Listed are 11 crystals with the hcp structure together with their lattice parameter c, elastic constant C33 and elastic constant C11. The values were calculated in UPET with PET-MAD-S 1.6.

```
crystal   c (Å)  C33 (GPa)  C11 (GPa)
Na       6.1609         14        7.5
Tl       5.6977         38       12.7
Li       5.1089         31       22.9
Pb       5.8824         59       54.0
Mg       5.1741         73       65.8
Ag       4.7889        135      131.8
Zr       5.1871        156      133.8
Cu       4.1420        253      211.1
Pd       4.5759        253      225.9
Ru       4.2703        563      470.8
Ir       4.4456        519      513.8
```

In general, a higher elastic constant C11 goes together with a higher elastic constant C33 in this set, although the relation is not strict. One departure from this pattern concerns Li and Tl. The elastic constant C11 of Li is higher (22.9 GPa against 12.7 GPa), while its elastic constant C33 is lower (31 GPa against 38 GPa). With 563 GPa, Ru shows the highest elastic constant C33 of the set, while Na, with 14 GPa, shows the lowest.